### Crystals that contain oxygen: elastic constant C11, elastic constant C12 and Poisson's ratio

This entry collects elastic constant C11, elastic constant C12 and Poisson's ratio of 7 crystals that contain oxygen. We calculated everything with MACE-MPA-0, using MACE.

```
crystal      structure  C11 (GPa)  C12 (GPa)  Poisson's ratio
AlAu2BiO4        P-3m1     121.90      86.13           0.3955
WMoTe2O12       P4/mmm     478.39      33.20           0.2359
LiAgBi2O6           R3     142.82      79.84           0.3447
LaYCu2Te2O2       P4mm     139.35      45.58           0.3384
YTaSiGeO8        I-4m2     302.42      65.59           0.3276
KSbO2             R-3m     138.36      67.80           0.3035
K2TaSbO6         Fm-3m     328.75      62.55           0.2053
```

The Poisson's ratio runs from 0.2053 for K2TaSbO6 up to 0.3955 for AlAu2BiO4. Poisson's ratio and elastic constant C11 tend to move in opposite directions here: where the Poisson's ratio is higher, the elastic constant C11 is mostly lower. Not every pair follows it. For LiAgBi2O6 the Poisson's ratio is 0.3447 and for KSbO2 it is 0.3035, but the elastic constant C11 of LiAgBi2O6 (142.82 GPa) is higher than that of KSbO2 (138.36 GPa).